The table below lists the mean nearest-neighbour distance and formation energy of 11 crystals that contain tellurium, calculated with LDA in SIESTA. The mean atomic mass needs no calculation of this kind, since it is fixed by the formula of each crystal.

```
crystal        structure  mean atomic mass (u)  mean nearest-neighbour distance (Å)  formation energy (eV/atom)
Cu2HgSiTe4         I-42m                 108.3                                 2.58                       0.015
NiPt3Te4             R3m                 144.3                                 2.58                      -0.157
PtTe                R-3m                 161.3                                 2.62                      -0.205
Zn3CdTe4           P-43m                 102.4                                 2.62                      -0.236
AlGaTl2Te2Se2        R3m                 114.8                                 2.64                      -0.242
Sb2TeSeS              Pm                  96.4                                 2.85                      -0.268
ZnCdHg2Te2S2        P3m1                 112.3                                 2.51                      -0.320
RhTe2          CdI2 type                 119.4                                 2.64                      -0.325
NbTe4             P4/mcc                 120.7                                 2.87                      -0.336
GeSnTeS             Amm2                  87.8                                 2.65                      -0.360
Zr2HfVTe8           P3m1                 119.4                                 2.82                      -0.723
```

There is a broad tendency for the formation energy to move opposite to the mean nearest-neighbour distance, so that a larger mean nearest-neighbour distance mostly comes with a lower formation energy. Not every pair follows it, however. For PtTe the mean nearest-neighbour distance is 2.62 Å and for ZnCdHg2Te2S2 it is 2.51 Å, so PtTe has the larger mean nearest-neighbour distance, but its formation energy of -0.205 eV/atom is higher than the -0.320 eV/atom found for ZnCdHg2Te2S2. Of the crystals in the table, NbTe4 has the largest mean nearest-neighbour distance, at 2.87 Å, and ZnCdHg2Te2S2 has the smallest, at 2.51 Å.